**Table of ionisation energy, electron affinity and band gap for films with (100) faces that contain germanium**

The table below lists the ionisation energy, electron affinity and band gap of 6 films with (100) faces that contain germanium, as calculated with LAK in VASP. The crystal structures had been relaxed with r2SCAN before these calculations.

| crystal | crystal structure | film | ionisation energy (eV) | electron affinity (eV) | band gap (eV) |
|---|---|---|---|---|---|
| Si2Ge3Sn(100) | Pmn2_1 | 8.1 Å, H-capped | 4.763 | 3.08 | 1.68 |
| Si5Ge(100) | Imm2 | 3.9 Å, H-capped | 5.315 | 2.67 | 2.64 |
| Li2GeO3(100) | Cmc2_1 | 14.5 Å | 6.571 | 1.95 | 4.62 |
| Li2GePbS4(100) | I-42m | 16.2 Å | 6.615 | 4.27 | 2.34 |
| Ge(100) | P4_32_12 | 11.9 Å, H-capped | 5.094 | 3.52 | 1.58 |
| GeO2(100) | rutile | 6.6 Å | 8.925 | 5.72 | 3.20 |

A tendency can be seen in the table: a higher ionisation energy mostly comes with a larger band gap. Not every pair follows this pattern. For Li2GePbS4(100) the ionisation energy is 6.615 eV and for Si5Ge(100) it is 5.315 eV, so Li2GePbS4(100) has the higher ionisation energy, yet the band gap of Li2GePbS4(100), 2.34 eV, is smaller than the 2.64 eV of Si5Ge(100). Li2GeO3(100) (ionisation energy 6.571 eV, band gap 4.62 eV) and Li2GePbS4(100) (ionisation energy 6.615 eV, band gap 2.34 eV) agree closely in the first property and differ clearly in the second.